Computed density, formation energy and volume per atom for crystals that contain oxygen

Each row holds one of 12 crystals that contain oxygen, together with its density, formation energy and volume per atom. The values come from PBE calculations run in GPAW 26.7.0.

```
crystal	density (g/cm³)	formation energy (eV/atom)	volume per atom (Å³)
V2ZnCdO7 (C2)	4.369	-1.9389	13.53
BaSrHf6O12 (R3m)	9.194	-2.7451	13.44
LuY3Al2O9 (P31m)	5.490	-3.2176	12.90
GeO2 (P3_121)	4.020	-1.5668	14.41
MnH4BrClO2 (Cm)	2.506	-1.0044	15.19
GeSn3O8 (Immm)	6.527	-1.6029	11.80
Na3BiO4 (P2/c)	5.214	-1.3775	13.61
ZrO2 (P4_2/mnm)	5.259	-3.4125	12.97
YInPdO4 (I4mm)	6.903	-1.7163	12.86
SiO2 (Pna2_1)	2.158	-2.6948	15.41
Mg3ZnO4 (C2/m)	4.309	-2.3369	9.74
HfWO4 (P2_1)	10.576	-2.4639	11.16
```

The highest density in the table belongs to HfWO4, at 10.576 g/cm³, and the lowest to SiO2, at 2.158 g/cm³. Crystals with a higher density mostly have a smaller volume per atom, though not every pair follows this.

Against this tendency, BaSrHf6O12 has a higher density than Mg3ZnO4 (9.194 g/cm³ against 4.309 g/cm³) but a larger volume per atom (13.44 Å³ against 9.74 Å³). Although each atom of BaSrHf6O12 takes up more room than in Mg3ZnO4, BaSrHf6O12 has the higher density. Its mean atomic mass of 74.39 u, compared with 25.29 u, explains this fully.